Band gap and ionisation energy, films that contain nitrogen

Band gap and ionisation energy of 7 films that contain nitrogen, from HSE06@PBE calculations in GPAW 26.7.0. Structures were relaxed beforehand with PBEsol.

```
crystal        crystal structure    film  band gap (eV)  ionisation energy (eV)
AlBN2(11-20)                P3m1  10.0 Å            3.8                    5.89
GaN(110)             zinc blende  11.3 Å            2.8                    6.65
Y2AlGaN4(010)                 Cm   7.0 Å            2.6                    4.41
AlIn2N3(010)                Imm2  15.2 Å            1.6                    5.90
GaInN2(010)                   Cm   6.7 Å            1.8                    6.20
AlGaInN3(100)               P2_1   4.9 Å            1.9                    5.94
AlN(11-20)              wurtzite   7.8 Å            4.0                    6.58
```

Band gap and ionisation energy show no clear relation in this table. GaN(110) has the highest ionisation energy (6.65 eV), and Y2AlGaN4(010) has the lowest ionisation energy (4.41 eV).